# Table of elastic constant C33 and volume per atom for crystals of three elements

Listed are 17 crystals of three elements with their elastic constant C33 and volume per atom, as calculated in tblite 0.8.0 with GFN1-xTB.

```
crystal           C33 (GPa)  volume per atom (Å³)
ZrW3Se8 (P-6m2)        72.3                  20.1
Ga4InAs5 (R3m)        107.9                  24.3
B4AsP3 (R3m)          369.9                  12.2
NbRu3O8 (R-3)         230.2                   9.9
Ag3IBr2 (P-3m1)        61.4                  26.4
CuAg3Br4 (R-3m)        74.4                  23.7
W2SeS3 (P3m1)          84.0                  17.4
Si5CN8 (R-3m)         566.7                   8.5
HfSi5N8 (I-4)         246.5                  11.0
Ga3As2P (I-4m2)        90.1                  23.5
Si4GeSn (I-4m2)       107.5                  23.8
Al7As3P4 (R3m)        129.6                  21.5
Si2Ge3Sn (I-4m2)      101.6                  24.5
HfSi4C5 (P3m1)        343.4                  12.3
TiGe3C4 (P3m1)        275.6                  12.2
In2AsP (R3m)           95.7                  27.2
TaSi4C5 (R3m)         381.8                  11.8
```

At the top of the range in volume per atom stood In2AsP with 27.2 Å³, and at the bottom Si5CN8 with 8.5 Å³. A tendency showed between volume per atom and elastic constant C33: as one rose, the other mostly fell.

Ga4InAs5 and ZrW3Se8 did not fit the tendency. Ga4InAs5 had the larger volume per atom, 24.3 Å³ against 20.1 Å³, and still the higher elastic constant C33, 107.9 GPa against 72.3 GPa. A mean volume per atom of 11.2 Å³ was found for the 4 crystals that contain carbon, and of 20.4 Å³ for the others.